Crystals of space group Cmmm: band gap, mean nearest-neighbour distance and formation energy

The data set contains 11 crystals of space group Cmmm. For each, the band gap, mean nearest-neighbour distance and formation energy were calculated with BLYP, using SIESTA.

| crystal | band gap (eV) | mean nearest-neighbour distance (Å) | formation energy (eV/atom) |
|---|---|---|---|
| Ta2O5 | 2.0 | 1.960 | -3.0785 |
| Zr2HfPb3O9 | 2.3 | 2.255 | -2.6608 |
| HfNb2Pb3O9 | 0.0 | 2.238 | -2.3282 |
| Hf3SiO8 | 2.6 | 1.961 | -3.2978 |
| NbMo | 0.0 | 2.818 | -0.0846 |
| NbVO4 | 0.0 | 2.022 | -2.6784 |
| VRuO4 | 0.0 | 1.943 | -1.8453 |
| Cs4HI2F | 2.9 | 3.234 | -1.7246 |
| NbW | 0.0 | 2.834 | -0.0550 |
| ZrHfO4 | 3.4 | 2.122 | -3.6654 |
| TiTaSi2 | 0.0 | 2.609 | -0.1631 |

The mean nearest-neighbour distance ranges from 1.943 Å for VRuO4 to 3.234 Å for Cs4HI2F. In general, a larger mean nearest-neighbour distance is accompanied by a higher formation energy, with some exceptions. ZrHfO4 and VRuO4 run against the tendency: with a mean nearest-neighbour distance of 2.122 Å against 1.943 Å, ZrHfO4 has the larger mean nearest-neighbour distance, whereas its formation energy, -3.6654 eV/atom against -1.8453 eV/atom, is lower. A further exception concerns Cs4HI2F and NbMo. Cs4HI2F has the larger mean nearest-neighbour distance (3.234 Å against 2.818 Å), yet its formation energy is lower (-1.7246 eV/atom against -0.0846 eV/atom). A similar mean nearest-neighbour distance does not imply a similar formation energy: Hf3SiO8 (1.961 Å, -3.2978 eV/atom) and VRuO4 (1.943 Å, -1.8453 eV/atom) are an example.

These calculations do not indicate which of the crystals can actually be made. Some of the entries exist only on paper.